The change in volume per atom and distance to the site's neighbours given here for 13 point defects in crystals that contain titanium came from PET-MAD-S 1.6+D3(BJ) calculations run in UPET 0.3.1.

| crystal | crystal structure | defect | change in volume (%) | mean distance to neighbours (Å) |
|---|---|---|---|---|
| TiSn3SeS7 | P3m1 | Bi-doped, cell of 36 atoms | 0.7 | 2.6952 |
| HfTiSi2C4 | P3m1 | In-doped, cell of 32 atoms | 2.7 | 2.1873 |
| Ti2Si3C5 | R3m | 16.7% In | 1.5 | 2.1825 |
| ZrTiSe2S2 | P3m1 | 12.5% As, −3% biaxial strain in the (0001) plane | -0.8 | 2.6795 |
| TiZnAs2S8 | C2 | 6.25% P | 2.3 | 2.0907 |
| TiS2 | CdI2 type | Br-doped, cell of 27 atoms | 2.4 | 2.6774 |
| TiS3 | P2_1/m | Sc-doped, cell of 32 atoms | 1.5 | 2.6145 |
| Zr2HfTiO8 | Cmmm | 12.5% La | 2.6 | 2.3203 |
| Zr2TiSe3S3 | P3m1 | Bi-doped, cell of 36 atoms | 1.5 | 2.7542 |
| Ba2TiSnO6 | Fm-3m | Ga-doped, cell of 40 atoms | -1.1 | 2.0496 |
| TiSi2GeO8 | Pm | Al-doped, cell of 48 atoms | 0.0 | 1.8773 |
| ZrHfTi2O8 | Cm | 16.7% Pd | 0.5 | 2.0055 |
| Zr2TiSe4S2 | P3m1 | Nb-doped, cell of 36 atoms | -1.4 | 2.6043 |

The distance to the site's neighbours ranged from 1.8773 Å for Al-doped TiSi2GeO8 to 2.7542 Å for Bi-doped Zr2TiSe3S3. Across these crystals, the distance to the site's neighbours and the change in volume per atom varied without any clear relation to each other. Of the crystals in the table, 7 contain sulfur. Their mean distance to the site's neighbours was 2.5880 Å, against 2.1037 Å for the others.